Below are the mean nearest-neighbour distance, minimum optical phonon frequency and maximum zone-centre phonon frequency without LO shift of 9 crystals of three elements. The values are results of PBE+D3(BJ) calculations carried out with GPAW 26.7.0.

| crystal | structure | mean nearest-neighbour distance (Å) | min. optical phonon at Γ (cm⁻¹) | max. phonon at Γ, no LO shift (cm⁻¹) |
|---|---|---|---|---|
| Al2PN | P-6m2 | 2.11 | -309 | 716 |
| WMoO4 | Cm | 2.03 | 192 | 713 |
| Ga4SeS3 | Cm | 2.38 | 65 | 361 |
| LiGaSe2 | P-6m2 | 2.45 | -28 | 360 |
| TiPtS4 | P2/m | 2.41 | -200 | 342 |
| Ga2TeS | P-6m2 | 2.48 | 21 | 316 |
| HfSeS | P2/m | 2.58 | 58 | 313 |
| InSbSe3 | R3m | 2.76 | 48 | 204 |
| Sb2Te2Se | R-3m | 2.98 | 49 | 179 |

Crystals with a larger mean nearest-neighbour distance mostly have a lower maximum zone-centre phonon frequency without LO shift. Al2PN has a larger mean nearest-neighbour distance than WMoO4 (2.11 Å against 2.03 Å), but its maximum zone-centre phonon frequency without LO shift is higher (716 cm⁻¹ against 713 cm⁻¹). With 2.98 Å, Sb2Te2Se has the largest mean nearest-neighbour distance in the table, while WMoO4 has the smallest, 2.03 Å.

Imaginary phonon frequencies appear in the table with a negative sign. Their presence shows that the structure cannot remain stable in this form.